**Calculated elastic constant C13, elastic constant C33, Young's modulus and longitudinal speed of sound of crystals that contain indium**

The table lists the elastic constant C13, elastic constant C33, Young's modulus and longitudinal speed of sound of 10 crystals that contain indium, as calculated with MACE-MPA-0 in MACE.

```
crystal	structure	C13 (GPa)	C33 (GPa)	Young's modulus (GPa)	longitudinal speed of sound (km/s)
AlIn2N3	P-3m1	103	393.01	261	6.79
AlGaIn6N8	P3m1	76	240.66	158	5.76
GaIn3Cd2O8	R-3m	86	207.03	125	5.41
GaInS3	R-3	49	124.75	59	4.89
GaIn2AsP2	P3m1	38	118.22	71	4.60
AlGaIn3As5	R3m	32	104.77	61	4.16
Ga4In4Sb3As5	P3m1	27	101.71	60	3.90
InCuAg2	P3m1	61	122.02	53	3.33
InAg6Sn	P4/mmm	60	80.33	46	3.07
In3Ag2	P-3m1	39	54.57	16	2.60
```

Of all entries, the longitudinal speed of sound is highest for AlIn2N3 (6.79 km/s) and lowest for In3Ag2 (2.60 km/s). Crystals with a higher longitudinal speed of sound tend to have a higher elastic constant C33 as well. This tendency is not followed by AlGaIn3As5 and InCuAg2. Although AlGaIn3As5 has the higher longitudinal speed of sound (4.16 km/s against 3.33 km/s), its elastic constant C33 is lower (104.77 GPa against 122.02 GPa). Averaged over the 3 crystals that contain silver, the longitudinal speed of sound is 3.00 km/s. For the other crystals the average is 5.07 km/s.